The table below lists the volume per atom and basal-plane product of resistivity and mean free path of 20 crystals of space group P4/mmm, all calculated with PBEsol in GPAW 26.7.0.

| crystal | volume per atom (Å³) | basal-plane product of resistivity and mean free path (×10⁻¹⁶ Ω m²) |
|---|---|---|
| InBi | 28.445 | 8.59 |
| AlIn | 21.007 | 6.10 |
| HfTiSi2 | 17.512 | 36.66 |
| TaAu | 17.101 | 6.10 |
| AgPt | 15.727 | 6.76 |
| TaRh | 15.461 | 6.24 |
| TiAl2W | 15.415 | 11.11 |
| WMo3 | 15.407 | 6.61 |
| LiAg | 15.169 | 9.55 |
| AgRh | 15.146 | 5.33 |
| Al2PtW | 14.525 | 9.69 |
| CuPt3 | 14.191 | 4.59 |
| NbWSi4 | 13.910 | 16.86 |
| Al2PtRh | 13.823 | 7.46 |
| RhIr | 13.815 | 3.57 |
| V3W | 13.705 | 4.43 |
| TiCu | 13.700 | 4.68 |
| NiRuGe2 | 13.019 | 9.83 |
| MnAl | 12.827 | 11.67 |
| Al2NiRh | 12.569 | 11.71 |

In this set, knowing the basal-plane product of resistivity and mean free path doesn't tell you much about the volume per atom.